# Computed values for crystals that contain germanium: band gaps

Below, the band gaps of 17 crystals that contain germanium are shown. These values were obtained from PBE+D3 calculations in Quantum ESPRESSO. A separate method, PBEsol, was used earlier to relax the structures. The mean atomic mass is fixed by the formula. It is not obtained from the calculations.

| crystal | structure | mean atomic mass (u) | band gap (eV) |
|---|---|---|---|
| GeSn | zinc blende | 96 | 0.00 |
| Sr6GeSnO2 | Imm2 | 75 | 0.00 |
| CaGe2 | I4/mmm | 62 | 0.00 |
| CaGe2 | P6_3mc | 62 | 0.00 |
| CaGe2 | CdI2 type | 62 | 0.00 |
| MgGeAs2 | I-42d | 62 | 0.73 |
| SrGe2PbO6 | P4/mmm | 54 | 0.00 |
| Na2Mg2GeSe | Pmm2 | 41 | 0.00 |
| In2SiGeO7 | Cm | 40 | 2.57 |
| Ge2SnO6 | C222 | 40 | 2.63 |
| Ge3N4 | Fd-3m | 39 | 2.20 |
| Si2GeSnO8 | Pmmm | 31 | 2.34 |
| MgGeO3 | C2/c | 29 | 2.73 |
| SiGeO4 | C2 | 27 | 4.37 |
| SiGeO4 | Cmmm | 27 | 3.12 |
| SiGeO4 | C222_1 | 27 | 4.44 |
| Si2GeN4 | Cc | 26 | 3.32 |

A mean band gap of 3.36 eV is obtained for the 6 crystals that contain silicon. The remaining crystals give 0.75 eV. On the whole, the band gap is smaller in crystals whose mean atomic mass is higher. The trend is not without exceptions. One exception is MgGeAs2 compared with Na2Mg2GeSe: MgGeAs2 has the higher mean atomic mass of the two (62 u against 41 u), yet its band gap is larger (0.73 eV against 0.00 eV).